In this section we compare 7 crystals of space group P-3m1 that contain oxygen. With r2SCAN+rVV10 in VASP, we calculate their band gap, density and formation energy, which the table lists.

| crystal | band gap (eV) | density (g/cm³) | formation energy (eV/atom) |
|---|---|---|---|
| In2Ge2O5 | 0.46 | 6.316 | -1.2054 |
| Ga2Ge2O5 | 0.67 | 5.834 | -1.3092 |
| Ti3AsO2 | 0.00 | 5.821 | -1.9205 |
| Al2Ge2O5 | 0.00 | 4.751 | -1.9229 |
| Y2Ge2O5 | 0.62 | 5.132 | -2.3074 |
| Ce2ZrO6 | 2.06 | 6.904 | -3.7992 |
| Ce2HfO6 | 1.89 | 8.280 | -3.8209 |

Most crystals follow one pattern here: the larger the band gap, the higher the density. Compared with In2Ge2O5, Ga2Ge2O5 goes against the trend. It has a larger band gap, 0.67 eV instead of 0.46 eV, and still its density of 5.834 g/cm³ is lower than the 6.316 g/cm³ of In2Ge2O5. Here only one element changes, each time to the one below it in the same group, and the band gap goes up at some steps and down at others (Al2Ge2O5 0.00 eV, Ga2Ge2O5 0.67 eV, In2Ge2O5 0.46 eV).